The band gaps of the 15 crystals that contain nitrogen in the following table are calculated values, obtained with r2SCAN as implemented in GPAW 26.7.0. Each structure entered these calculations after a prior relaxation with PBEsol. The column of mean atomic masses is taken from the formulas and does not come from the calculations.

| crystal | structure | mean atomic mass (u) | band gap (eV) |
|---|---|---|---|
| PtN2 | Pa-3 | 74.4 | 1.714 |
| AlGa2SbN4 | P-4m2 | 43.0 | 0.000 |
| Al5InN6 | R3 | 27.8 | 3.515 |
| Al2GaSbN4 | Pm | 37.7 | 0.194 |
| Sc5InN6 | P2/m | 35.3 | 0.918 |
| GaIn2As2N | Imm2 | 77.2 | 0.000 |
| ZrHf5C2N4 | P-3m1 | 88.6 | 0.000 |
| Ga2InAs2N | P3m1 | 69.7 | 0.000 |
| YScInN3 | Cmmm | 48.5 | 0.986 |
| TaW3CN3 | P3m1 | 98.3 | 0.000 |
| Hf2MoN3 | P-3m1 | 82.5 | 0.000 |
| YGa5N6 | Cm | 43.5 | 2.133 |
| AlGa2AsN2 | P3m1 | 44.9 | 0.000 |
| BN | wurtzite | 12.4 | 5.728 |
| LiPN2 | I-42d | 16.5 | 4.310 |

There is a general tendency for the band gap to be smaller in crystals whose mean atomic mass is higher. The tendency does not hold for every pair. PtN2 has the higher mean atomic mass (74.4 u against 43.0 u for AlGa2SbN4), yet its band gap of 1.714 eV is larger than that of AlGa2SbN4, at 0.000 eV. A mean band gap of 0.000 eV is found for the 3 crystals that contain arsenic, against 1.625 eV for all other entries.